For 15 crystals that contain carbon, this entry gives bulk modulus, shear modulus and transverse speed of sound as obtained from optB88-vdW calculations in CP2K.

<table>
<tr><th>crystal</th><th>structure</th><th>bulk modulus (GPa)</th><th>shear modulus (GPa)</th><th>transverse speed of sound (km/s)</th></tr>
<tr><td>TiTaC2</td><td>P4/mmm</td><td>292</td><td>214.0</td><td>4.67</td></tr>
<tr><td>VC</td><td>rock salt</td><td>304</td><td>210.8</td><td>6.04</td></tr>
<tr><td>HfTiCN</td><td>P4/mmm</td><td>260</td><td>197.2</td><td>4.56</td></tr>
<tr><td>NbC</td><td>rock salt</td><td>298</td><td>196.3</td><td>5.08</td></tr>
<tr><td>SiC</td><td>zinc blende</td><td>212</td><td>195.6</td><td>7.84</td></tr>
<tr><td>HfC</td><td>rock salt</td><td>241</td><td>188.3</td><td>3.86</td></tr>
<tr><td>TiC</td><td>rock salt</td><td>254</td><td>181.4</td><td>6.10</td></tr>
<tr><td>HfTiC2</td><td>P4/mmm</td><td>239</td><td>179.8</td><td>4.45</td></tr>
<tr><td>ZrHfCN</td><td>P3m1</td><td>242</td><td>148.8</td><td>3.86</td></tr>
<tr><td>SiSnC2</td><td>P-4m2</td><td>159</td><td>126.6</td><td>4.87</td></tr>
<tr><td>Ti3AuC</td><td>Pm-3m</td><td>175</td><td>104.2</td><td>3.60</td></tr>
<tr><td>SnC</td><td>zinc blende</td><td>112</td><td>88.3</td><td>3.70</td></tr>
<tr><td>TaC</td><td>zinc blende</td><td>226</td><td>86.5</td><td>2.75</td></tr>
<tr><td>TiC</td><td>zinc blende</td><td>167</td><td>42.7</td><td>3.37</td></tr>
<tr><td>Hf2CN4</td><td>P-3m1</td><td>175</td><td>32.7</td><td>2.00</td></tr>
</table>

In most cases, a crystal whose shear modulus is higher also has a higher transverse speed of sound. TiTaC2 runs against this tendency: its shear modulus of 214.0 GPa is higher than that of SiC (195.6 GPa), yet its transverse speed of sound, 4.67 km/s, is lower than the 7.84 km/s of SiC. Also at odds with the tendency is HfTiCN relative to TiC (rock salt). Its shear modulus (197.2 GPa) is higher than that of TiC (rock salt) (181.4 GPa), and still its transverse speed of sound (4.56 km/s) is lower than the value for TiC (rock salt) (6.10 km/s).